**Crystals of four elements and their calculated Debye temperature and formation energy**

In this exercise we examine 8 crystals of four elements. The table reports their Debye temperature and formation energy, each calculated with PW91 as implemented in SIESTA 5.4.2.

```
crystal	structure	elastic Debye temperature (K)	formation energy (eV/atom)
AlGaAg2Te4	I-4	184	-0.30
YAlIn2N4	Cmmm	524	-0.71
ScV2BrN2	P-6m2	469	-1.19
Ag2ReTcO8	I-4	198	-1.35
Li4H3IO3	P2_1/m	271	-1.67
Li2TaNbO6	R3	415	-2.76
BaCaTi2O6	P4mm	392	-3.36
CsRbZrF6	P3m1	220	-3.72
```

No clear tendency links the formation energy with the Debye temperature in this set of crystals. The Debye temperature ranges from 184 K for AlGaAg2Te4 to 524 K for YAlIn2N4.

Calculations such as these cannot tell us whether every crystal listed can actually be made, and some are known only on paper.